Formation energy, volume per atom and Fermi velocity calculated for crystals that contain zirconium

The following table gives the formation energy, volume per atom and Fermi velocity of 13 crystals that contain zirconium, as calculated in GPAW with LDA. The mean atomic mass is taken from the formula of each crystal and was not calculated.

\begin{tabular}{lrrrrr}
\hline
crystal & structure & formation energy (eV/atom) & mean atomic mass (u) & volume per atom (Å³) & mean Fermi velocity (×10⁵ m/s) \\
\hline
ZrAs & wurtzite & -0.3616 & 83 & 25.198 & 1.67 \\
YZrHf2 & Pmm2 & 0.0763 & 134 & 22.731 & 2.85 \\
ZrAs & NiAs type & -1.1751 & 83 & 19.790 & 4.19 \\
ZrCl & wurtzite & -1.1348 & 63 & 19.184 & 2.78 \\
ZrPt & Cmcm & -1.1000 & 143 & 18.245 & 4.33 \\
ZrTiGe2 & Amm2 & -0.6127 & 71 & 16.642 & 3.58 \\
ZrZnAg2 & Heusler & -0.1469 & 93 & 16.611 & 5.93 \\
ZrCu & CsCl type & -0.1288 & 77 & 16.235 & 3.15 \\
ZrTiSi2 & Pmmm & -0.6037 & 49 & 15.441 & 4.71 \\
ZrHfN2 & P4/mmm & -2.1738 & 74 & 11.305 & 10.34 \\
ZrHfN2 & P-6m2 & -2.1377 & 74 & 11.300 & 6.39 \\
ZrWC2 & P-6m2 & -0.5017 & 75 & 10.942 & 4.99 \\
ZrTiN2 & R-3m & -2.1283 & 42 & 10.300 & 6.99 \\
\hline
\end{tabular}

The volume per atom and the Fermi velocity mostly move in opposite directions. A crystal with a larger volume per atom usually has a lower Fermi velocity. Comparing ZrPt with ZrCu shows an exception. The volume per atom of ZrPt is larger (18.245 Å³ against 16.235 Å³), while its Fermi velocity is higher (4.33 ×10⁵ m/s against 3.15 ×10⁵ m/s).

The volume per atom of ZrHfN2 (P4/mmm) (11.305 Å³) is close to that of ZrHfN2 (P-6m2) (11.300 Å³), but the Fermi velocity is clearly different, at 10.34 ×10⁵ m/s against 6.39 ×10⁵ m/s. Averaged over the 3 crystals that contain nitrogen, the Fermi velocity is 7.91 ×10⁵ m/s, compared with 3.82 ×10⁵ m/s for the rest.